Results for crystals of space group Fm-3m: transverse speed of sound and band gap

Calculations with HSE06 in VASP 6.6.1 yield the transverse speed of sound and band gap of 7 crystals of space group Fm-3m, which the table collects. The mean atomic mass is not a result of the calculations but follows directly from the formula.

```
crystal    transverse speed of sound (km/s)  band gap (eV)  mean atomic mass (u)
Sr2YFeO6                               3.67           2.04                 41.60
K2PtCl6                                1.49           3.35                 54.00
Rb2PtCl6                               1.33           3.46                 64.30
Cs2PtCl6                               1.18           3.60                 74.84
Ba2ZrTiO6                              4.20           3.90                 50.97
Ca2SiGeO6                              5.62           4.10                 27.69
Sr2TiSnO6                              4.31           4.88                 43.78
```

No crystal here exceeds Ca2SiGeO6 in transverse speed of sound, and none falls below Cs2PtCl6. On the whole, a higher transverse speed of sound goes with a lower mean atomic mass. Ba2ZrTiO6 and Sr2YFeO6 go against this tendency: Ba2ZrTiO6 has the higher transverse speed of sound of the two (4.20 km/s against 3.67 km/s), yet its mean atomic mass, 50.97 u, is higher than that of Sr2YFeO6, 41.60 u. The mean transverse speed of sound is 1.33 km/s for the 3 crystals that contain platinum and 4.45 km/s for the others. The series K2PtCl6 1.49 km/s, Rb2PtCl6 1.33 km/s, Cs2PtCl6 1.18 km/s replaces one element by the next one down its group, and each replacement lowers the transverse speed of sound.